### Band gap and density for a set of crystals that contain tin

Using the unnamed code at the LDA+U level, we obtained the band gap and density of 7 crystals that contain tin, as listed below. Only the mean atomic mass is derived from the formula, not from the calculations.

```
crystal           band gap (eV)  density (g/cm³)  mean atomic mass (u)
Sr4TiSnO8 (C2/m)          3.625            5.611                 46.07
Sr2SnO4 (Cmce)            3.222            5.943                 51.14
SnSiO4 (Cmmm)             2.413            6.027                 35.13
ZnSnO3 (R32)              1.593            6.975                 46.42
MgSn3O4 (P-1)             0.983            5.639                 55.55
MgZnSn6O8 (P1)            0.890            5.892                 58.12
ZnSn3O4 (P-1)             0.787            6.151                 60.69
```

There is a clear tendency for the band gap to be smaller in crystals whose mean atomic mass is higher. Exceptions do occur. Sr4TiSnO8 has a higher mean atomic mass than SnSiO4 (46.07 u against 35.13 u), yet its band gap is larger (3.625 eV against 2.413 eV). Of all entries, Sr4TiSnO8 has the largest band gap (3.625 eV) and ZnSn3O4 the smallest (0.787 eV).